For 12 crystals of four elements, the table gives band gap on the k-point mesh and maximum atomic spin moment. The values come from r2SCAN calculations that I run in VASP 6.6.1. These values use structures that I first relax with PBE+U. A gap below 0.1 eV counts as zero.

```
crystal      structure  gap on the k-point mesh (eV)  max. spin moment of an atom (μB)
Ca2VTl3O6         Fddd                           1.8                              0.00
Li6V2PdF18          C2                           0.7                              0.96
La3VGa5O14        P321                           0.4                              1.00
NaLuNi2F8         I422                           2.3                              1.77
Cs2Fe2Te2O7     P2_1/m                           0.6                              3.51
Mn3Pd4O6F6       I-43m                           0.0                              3.69
CsZn3FeF9        P-6c2                           0.1                              3.71
Mn4Fe3SnO12       Im-3                           0.0                              4.00
Li2AlFeO4           Pc                           2.6                              4.04
SrCa2Fe6O12        P-6                           1.1                              4.06
MnCdSi2O6         C2/c                           2.0                              4.53
Mn2CdGeO5       P4/nmm                           0.9                              4.55
```

Sorting by maximum atomic spin moment does not bring the band gap on the k-point mesh into any clear order in this set. Mn4Fe3SnO12 and SrCa2Fe6O12 have nearly the same maximum atomic spin moment, 4.00 μB and 4.06 μB, but their band gap on the k-point mesh differs clearly: 0.0 eV against 1.1 eV. Averaged over the crystals that contain vanadium, 3 in all, the maximum atomic spin moment is 0.65 μB. For the rest it is 3.76 μB.